Here we list 19 crystals of two elements together with their densities of states near the Fermi level. The values are results of PW91 calculations that we run in VASP. We relax the crystal structures with PBEsol before these calculations. The mean atomic mass needs no calculation, since the formula fixes it.

```
crystal   structure  mean atomic mass (u)  DOS within 0.2 eV of the Fermi level (states/eV per atom)
Nb4N3        I4/mmm                  59.1                                                       0.40
RuO2       I4_1/amd                  44.4                                                       0.68
Tl4C3          R-3m                 121.9                                                       0.18
TiW2      CdI2 type                 138.5                                                       1.06
AuPt3          C2/c                 195.6                                                       1.22
W2Mo      CdI2 type                 154.5                                                       0.50
ScN       rock salt                  29.5                                                       0.02
TiGe2          Fddd                  64.4                                                       0.36
AgMo      CsCl type                 101.9                                                       1.33
TaN         WC type                  97.5                                                       0.03
TaGe2          Fddd                 108.7                                                       0.40
MgTi      CsCl type                  36.1                                                       0.84
Ni5Ir3         Cmm2                 108.8                                                       1.59
FeNi3    Cu3Au type                  58.0                                                       0.79
AuSn      NiAs type                 157.8                                                       0.32
Cu5Ir3         Cmm2                 111.8                                                       0.69
GeSn           C2/m                  95.7                                                       0.46
Fe3Pt    Cu3Au type                  90.7                                                       1.24
TiCd         P4/nmm                  80.1                                                       0.59
```

The density of states near the Fermi level ranges from 0.02 states/eV per atom for ScN to 1.59 states/eV per atom for Ni5Ir3. The mean atomic mass does not follow the density of states near the Fermi level in any clear way here. RuO2 and Cu5Ir3 show that a similar density of states near the Fermi level (0.68 states/eV per atom and 0.69 states/eV per atom) can go with clearly different mean atomic masses (44.4 u and 111.8 u). For the 3 crystals that contain nitrogen, the mean density of states near the Fermi level is 0.15 states/eV per atom. For all others it is 0.77 states/eV per atom.